Table of change in volume per atom and distance to the site's neighbours for point defects in crystals that contain nickel

This table gives the change in volume per atom and distance to the site's neighbours for 13 point defects in crystals that contain nickel. The values come from calculations with EAM, done in LAMMPS.

<table>
<tr><th>crystal</th><th>crystal structure</th><th>defect</th><th>change in volume (%)</th><th>mean distance to neighbours (Å)</th></tr>
<tr><td>Al4NiPt</td><td>I422</td><td>12.5% Ag</td><td>1.8</td><td>2.772</td></tr>
<tr><td>Ta2Ni</td><td>I4/mcm</td><td>Co-doped, cell of 24 atoms</td><td>0.2</td><td>2.596</td></tr>
<tr><td>Fe3CoNi8</td><td>Pmmm</td><td>12.5% Au</td><td>4.3</td><td>2.592</td></tr>
<tr><td>Ni5Pd</td><td>C2/m</td><td>Co-doped, cell of 36 atoms</td><td>0.1</td><td>2.561</td></tr>
<tr><td>FeCoNi</td><td>Imm2</td><td>Al-doped, cell of 27 atoms</td><td>1.6</td><td>2.559</td></tr>
<tr><td>Co2NiCu3</td><td>P-3m1</td><td>12.5% Pd</td><td>1.7</td><td>2.557</td></tr>
<tr><td>Fe5Ni4Pt</td><td>P2/m</td><td>25% Cu</td><td>0.9</td><td>2.553</td></tr>
<tr><td>Ni2Cu3</td><td>R-3m</td><td>7.14% Pt</td><td>−0.1</td><td>2.546</td></tr>
<tr><td>Ni3Pt</td><td>Cmmm</td><td>4.17% Cu</td><td>0.1</td><td>2.543</td></tr>
<tr><td>Ni5Pd2Pt</td><td>P4/mmm</td><td>25% Fe</td><td>−2.4</td><td>2.538</td></tr>
<tr><td>Ni</td><td>hcp</td><td>2.78% Pt</td><td>0.2</td><td>2.520</td></tr>
<tr><td>FeNi2</td><td>I4/mmm</td><td>11.1% Co</td><td>−0.2</td><td>2.506</td></tr>
<tr><td>Fe3Ni8Pt</td><td>Pmmm</td><td>6.25% Co</td><td>0.1</td><td>2.503</td></tr>
</table>

The change in volume per atom of Fe3CoNi8 with 12.5% Au is 4.3 %, the largest in the table. The change in volume per atom of Ni5Pd2Pt with 25% Fe is −2.4 %, the smallest. Crystals with a larger distance to the site's neighbours mostly have a larger change in volume per atom as well. There are exceptions. Co-doped Ta2Ni and Co2NiCu3 with 12.5% Pd go against this tendency. The distance to the site's neighbours of Co-doped Ta2Ni is larger, 2.596 Å against 2.557 Å. Yet its change in volume per atom is smaller, 0.2 % against 1.7 %. The tendency also fails for Co-doped Ni5Pd and Fe5Ni4Pt with 25% Cu. Of the two, Co-doped Ni5Pd has the larger distance to the site's neighbours, 2.561 Å against 2.553 Å. Even so, its change in volume per atom of 0.1 % is smaller than the value of 0.9 % for Fe5Ni4Pt with 25% Cu. The mean change in volume per atom is 2.5 % for the 3 crystals that contain cobalt. It is 0.1 % for the remaining crystals. Compare Co-doped Ta2Ni with Fe3CoNi8 with 12.5% Au. Their values of distance to the site's neighbours are close, at 2.596 Å and 2.592 Å. Their values of change in volume per atom are not: 0.2 % and 4.3 %.